## Computed net spin moment per atom, degree of spin polarisation near the Fermi level and density of states near the Fermi level of some crystals that contain barium

The table below lists the net spin moment per atom, degree of spin polarisation near the Fermi level and density of states near the Fermi level of 7 crystals that contain barium, as calculated with PW91 in SIESTA. All structures had first been relaxed with PBE, and the calculations were then done on them. The mean atomic mass needs no calculation of this kind, since it follows from the formula alone.

```
crystal             net moment per atom (μB)  mean atomic mass (u)  degree of spin polarisation (%)  DOS within 0.2 eV of the Fermi level (states/eV per atom)
BaHfTi2O6 (R32)                         0.17                    51                               65                                                       0.35
BaSrMgReO6 (F-43m)                      0.10                    53                               77                                                       0.39
Ba2NbRuO6 (P4/mmm)                      0.14                    56                               42                                                       0.25
Ba2LaIrO6 (Fm-3m)                       0.20                    70                               84                                                       0.36
Ba2CuS3 (P-6)                           0.16                    72                               36                                                       0.68
BaCoCuAs2 (I-4m2)                       0.21                    82                               28                                                       0.81
Ba2CuSe3 (P-6)                          0.14                    96                               19                                                       0.80
```

No crystal in the table exceeds Ba2LaIrO6 in degree of spin polarisation near the Fermi level, which reaches 84 % there, and none falls below Ba2CuSe3, at 19 %. By and large, the degree of spin polarisation near the Fermi level falls as the mean atomic mass rises in this table, so that a higher mean atomic mass usually means a lower degree of spin polarisation near the Fermi level.

The tendency has exceptions. One is Ba2LaIrO6, which has a higher mean atomic mass than BaHfTi2O6 (70 u against 51 u) but a degree of spin polarisation near the Fermi level of 84 %, higher than the 65 % of BaHfTi2O6. Dividing the table into the 4 crystals that contain oxygen and those that do not gives mean degree of spin polarisation near the Fermi level values of 67 % and 28 % respectively.